# Calculated density and volume per atom for crystals of space group P-43m that contain selenium

The following table gives density and volume per atom for 6 crystals of space group P-43m that contain selenium, as calculated by MACE 0.3.16 at the MACE-MPA-0+D3(BJ) level. The column for mean atomic mass is computed from the formula alone.

```json
[
  {"crystal": "Zn3CdSe4", "density (g/cm³)": 5.3, "mean atomic mass (u)": 78, "volume per atom (Å³)": 24.2},
  {"crystal": "VCu3Se4", "density (g/cm³)": 5.6, "mean atomic mass (u)": 70, "volume per atom (Å³)": 20.7},
  {"crystal": "NbAg3Se4", "density (g/cm³)": 5.3, "mean atomic mass (u)": 92, "volume per atom (Å³)": 28.8},
  {"crystal": "Cu4SeO", "density (g/cm³)": 5.7, "mean atomic mass (u)": 58, "volume per atom (Å³)": 17.0},
  {"crystal": "NbCu3Se4", "density (g/cm³)": 5.7, "mean atomic mass (u)": 75, "volume per atom (Å³)": 21.9},
  {"crystal": "NbAu3Se4", "density (g/cm³)": 8.0, "mean atomic mass (u)": 125, "volume per atom (Å³)": 25.9}
]
```

Volume per atom ranges from 17.0 Å³ for Cu4SeO to 28.8 Å³ for NbAg3Se4. Mean atomic mass and volume per atom tend to rise together across the table. One exception: mean atomic mass is 125 u for NbAu3Se4 and 92 u for NbAg3Se4, while volume per atom is 25.9 Å³ for NbAu3Se4 and 28.8 Å³ for NbAg3Se4, so the volume per atom of NbAu3Se4 is smaller despite its higher mean atomic mass.